The volume per atom and density of crystals that contain lead

VASP 6.6.1 was used to compute the volume per atom and density of 11 crystals that contain lead with HSE06. The table collects the results. The mean atomic mass is bookkeeping. It follows from the formula of each crystal.

```
crystal     structure  volume per atom (Å³)  density (g/cm³)  mean atomic mass (u)
PbO2           rutile                 13.88              9.5                  79.7
Pb2Bi2O7        Fd-3m                 14.55              9.8                  85.9
RuPb2BiO6       Fm-3m                 14.68              9.3                  82.0
ZrPb2O4        I4/mmm                 15.66              8.6                  81.4
PbF3            Fm-3m                 22.88              4.8                  66.0
SnPb5S6          C2/m                 26.23              7.1                 112.3
SiSnPb2Sb4        I-4                 27.70              7.9                 131.0
SnPb5Se6         C2/m                 29.02              7.8                 135.7
Pb2TeS           R-3m                 30.32              7.9                 143.5
HgPb4Te5         C2/m                 33.38              8.3                 166.7
CsPbBr3          Pnma                 39.53              4.9                 116.0
```

Crystals with a higher mean atomic mass mostly have a larger volume per atom as well. The rule is not strict, though. The tendency does not hold for Pb2Bi2O7 and PbF3. With 85.9 u against 66.0 u, Pb2Bi2O7 has the higher mean atomic mass, but with 14.55 Å³ against 22.88 Å³, its volume per atom is smaller.